## Point defects in crystals that contain germanium, with calculated defect formation energy and density of states near the Fermi level

Listed below are 14 point defects in crystals that contain germanium. For each, the defect formation energy and density of states near the Fermi level were calculated with r2SCAN, using VASP.

```
crystal      crystal structure                                                             defect  defect formation energy (eV)  DOS within 0.4 eV of the Fermi level (states/eV per atom)
Co9Ge4B2                 I-42m                                        B vacancy, cell of 29 atoms                         1.998                                                       0.65
SiGe5Sn2                   R3m                  Si-on-Ge antisite (site 2 of 5), cell of 32 atoms                         0.129                                                       0.06
SiGe2Pb                   P3m1                        Pb vacancy (next to 4 Ge), cell of 31 atoms                         1.139                                                       0.26
Pd5GeSn                 P4/mmm                                Pd-on-Sn antisite, cell of 28 atoms                         1.936                                                       0.37
Co4SiGe                 Pmc2_1  Ge-on-Co antisite (next to 8 Co, 2 Ge and 3 Si), cell of 24 atoms                         1.726                                                       0.57
Ta2W2Si5Ge3                 Pm                  Ge-on-Si antisite (site 4 of 5), cell of 24 atoms                         0.476                                                       0.24
Nb5Ge3B               P6_3/mcm                                       Ge vacancy, cell of 35 atoms                         2.990                                                       0.47
SiGe7Sn2                    Cm               Sn vacancy (next to 3 Ge and 1 Si), cell of 29 atoms                         2.877                                                       0.21
W2MoSi5Ge                   Cm   Ge-on-Si antisite (next to 1 Mo, 5 Si and 4 W), cell of 27 atoms                         0.717                                                       0.11
SiGeSn                    P3m1               Ge vacancy (next to 1 Ge and 3 Sn), cell of 23 atoms                         1.830                                                       0.19
WSiGe                       Cm          Ge vacancy (next to 2 Ge, 3 Si and 5 W), cell of 35 atoms                         1.599                                                       0.29
W4Si7Ge                   Amm2                         Si vacancy (site 4 of 5), cell of 35 atoms                         2.487                                                       0.29
GeSb2Te4                  R-3m        Ge-on-Te antisite (next to 3 Sb and 3 Te), cell of 28 atoms                        -0.053                                                       0.39
SiGe5Sn6                    Cm                         Ge vacancy (site 4 of 5), cell of 23 atoms                         2.541                                                       0.18
```

The largest value of the density of states near the Fermi level is 0.65 states/eV per atom, for the B vacancy in Co9Ge4B2. The smallest is 0.06 states/eV per atom, for the Si-on-Ge antisite in SiGe5Sn2. The density of states near the Fermi level and the defect formation energy show no clear relation in this table. All defects are neutral. Their energies refer to atoms exchanged with the pure elements.